We calculated distance to the site's neighbours and density of states near the Fermi level for 10 point defects in crystals that contain nickel. All values come from PBEsol calculations carried out in VASP.

```
crystal   crystal structure                      defect  mean distance to neighbours (Å)  DOS within 0.4 eV of the Fermi level (states/eV per atom)
NiSi                   Pmmn                      25% Al                             2.40                                                      0.216
CoNi3Si8             I4/mmm  Sn-doped, cell of 24 atoms                             2.45                                                      0.216
CoNi2Si6              P-3m1  Pt-doped, cell of 36 atoms                             2.45                                                      0.209
AlNi              CsCl type                      25% Zn                             2.48                                                      0.492
NiGe                   Pnma                      25% Fe                             2.54                                                      0.381
Ni2Pt                 P-3m1                    12.5% Al                             2.59                                                      1.201
Al3CoNi                 R3m                      25% Zn                             2.67                                                      0.727
CaNi2           cubic Laves  Hf-doped, cell of 24 atoms                             2.89                                                      0.769
HfNi2Si2             I4/mmm  Ti-doped, cell of 25 atoms                             2.94                                                      0.558
Sc6NiTe2              P-62m  Br-doped, cell of 27 atoms                             2.98                                                      1.066
```

Of all the entries, Br-doped Sc6NiTe2 reaches the largest distance to the site's neighbours and NiSi with 25% Al the smallest, with 2.98 Å and 2.40 Å respectively. Crystals with a higher density of states near the Fermi level tend to have a larger distance to the site's neighbours as well, though not in every case. The comparison of Ni2Pt with 12.5% Al with Ti-doped HfNi2Si2 runs against the tendency: the density of states near the Fermi level of Ni2Pt with 12.5% Al is higher (1.201 states/eV per atom against 0.558 states/eV per atom), whereas its distance to the site's neighbours is smaller (2.59 Å against 2.94 Å).